**Worked example: Fermi velocity and density of states near the Fermi level of crystals of three elements**

In this example, 9 crystals of three elements are compared. Their Fermi velocity and density of states near the Fermi level were calculated with BLYP, using SIESTA. The structures were not relaxed in these calculations. They had already been relaxed with r2SCAN. Unlike the other values, the mean atomic mass is not a calculated result. It is taken from the formula.

| crystal | structure | mean atomic mass (u) | mean Fermi velocity (×10⁵ m/s) | DOS within 0.2 eV of the Fermi level (states/eV per atom) |
|---|---|---|---|---|
| B2SbN | R3m | 39.3 | 3.789 | 0.185 |
| WMoC2 | P-6m2 | 76.0 | 5.484 | 0.187 |
| MoGeO2 | R-3m | 50.1 | 6.193 | 0.338 |
| Cu2AsCl | P3m1 | 59.4 | 4.384 | 0.425 |
| TiAlRu2 | P4/mmm | 69.2 | 4.109 | 0.592 |
| TiTaSi2 | R-3m | 71.2 | 3.936 | 0.622 |
| TiAlRh2 | P4/mmm | 70.2 | 3.057 | 0.744 |
| GaAgRe2 | P4/mmm | 137.5 | 4.372 | 0.891 |
| AlRu2W | Heusler | 103.2 | 2.357 | 1.182 |

For AlRu2W, the density of states near the Fermi level is highest in the table, at 1.182 states/eV per atom. For B2SbN, it is lowest, at 0.185 states/eV per atom. It can be seen that density of states near the Fermi level and mean atomic mass mostly rise together: the crystals with a higher density of states near the Fermi level usually have a higher mean atomic mass.

The trend does not hold everywhere. Compared with WMoC2, TiAlRu2 has a higher density of states near the Fermi level (0.592 states/eV per atom against 0.187 states/eV per atom), but its mean atomic mass is lower (69.2 u against 76.0 u). For the 3 crystals that contain aluminium, the density of states near the Fermi level averages 0.839 states/eV per atom. The remaining crystals average 0.441 states/eV per atom.